For 20 sulfur-doped crystals I ran MACE-MPA-0 calculations in MACE 0.3.16 to get the distance to the site's neighbours, substitution energy and change in volume per atom. The values are in the table.

```
crystal,crystal structure,defect,mean distance to neighbours (Å),substitution energy (eV),change in volume (%)
Sr2H3I,P-3m1,"S-doped, cell of 24 atoms",3.69,0.07,-1.979
In7Sb2As5,C2/m,"S-doped, cell of 28 atoms",2.87,-1.15,-1.628
In6SbAs2P3,P31m,"S-doped, cell of 36 atoms",2.70,-0.32,0.145
Li3P,P6_3/mmc,"S-doped, cell of 24 atoms",2.68,-1.40,-1.241
Hf3Pb3N8,Imm2,"S-doped, cell of 28 atoms",2.62,-0.64,4.202
Zr3O,R-3c,"S-doped, cell of 32 atoms",2.47,3.21,1.558
AlP,Imm2,"S-doped, −1% biaxial strain in the (110) plane, cell of 32 atoms",2.45,-0.31,-0.112
Sc4AlN5,I4/m,"S-doped, cell of 30 atoms",2.42,0.96,3.290
Ti3InN4,Pm-3m,"S-doped, cell of 32 atoms",2.42,0.76,3.029
Al2GaIn2N5,R3m,"S-doped, cell of 30 atoms",2.41,0.28,4.758
TiTa2C3,P-3m1,"S-doped, cell of 24 atoms",2.39,1.36,3.534
La2MgHfO6,P2_1/c,"S-doped, cell of 40 atoms",2.36,4.05,2.805
NbN,NiAs type,"S-doped, cell of 36 atoms",2.35,2.73,2.218
Ti4C3N,Pm-3m,"S-doped, cell of 32 atoms",2.32,1.53,2.785
Mg2Zn3O5,R3m,"S-doped, cell of 30 atoms",2.31,2.43,3.427
Al2GaN3,P3m1,"S-doped, cell of 48 atoms",2.23,2.38,3.104
AlH6ClO4,C2/c,"S-doped, cell of 48 atoms",2.18,2.68,-2.350
Si5GeN8,R-3m,"S-doped, cell of 28 atoms",2.13,3.79,4.906
Si3N4,I-43d,"S-doped, cell of 28 atoms",2.10,3.23,4.479
InCuO2,R-3m,"S-doped, cell of 28 atoms",2.05,2.37,3.253
```

The substitution energy runs from −1.40 eV for S-doped Li3P up to 4.05 eV for S-doped La2MgHfO6. Crystals with a higher substitution energy mostly have a smaller distance to the site's neighbours, though not in every case. One exception is S-doped La2MgHfO6: its substitution energy is higher than that of S-doped InCuO2 (4.05 eV against 2.37 eV), yet its distance to the site's neighbours is larger (2.36 Å against 2.05 Å).